### Electron affinity and minimum direct gap of single layers

Calculations with PBE in SIESTA gave electron affinity and minimum direct gap for 11 single layers, as tabulated below. Crystal structures were relaxed beforehand with PBE+D3(BJ).

| crystal | electron affinity (eV) | minimum direct gap (eV) |
|---|---|---|
| GaTe | 3.5 | 2.0 |
| HfIN | 3.9 | 2.2 |
| MoS2 | 4.1 | 1.8 |
| WMoS4 | 4.1 | 1.8 |
| MgIn2Se4 | 4.4 | 0.9 |
| PtSnS4 | 4.9 | 1.7 |
| HfSe2 | 4.9 | 1.5 |
| NaLiNb2Br12 | 5.0 | 1.4 |
| ZrHfSe4 | 5.1 | 0.5 |
| ZrHf2S6 | 5.2 | 1.7 |
| HfSn2S6 | 5.9 | 1.1 |

Minimum direct gap generally runs against electron affinity: crystals whose electron affinity is larger mostly have a smaller minimum direct gap. An exception: ZrHf2S6 has an electron affinity of 5.2 eV against 4.4 eV for MgIn2Se4, so the larger value, but a minimum direct gap of 1.7 eV against 0.9 eV, which is larger.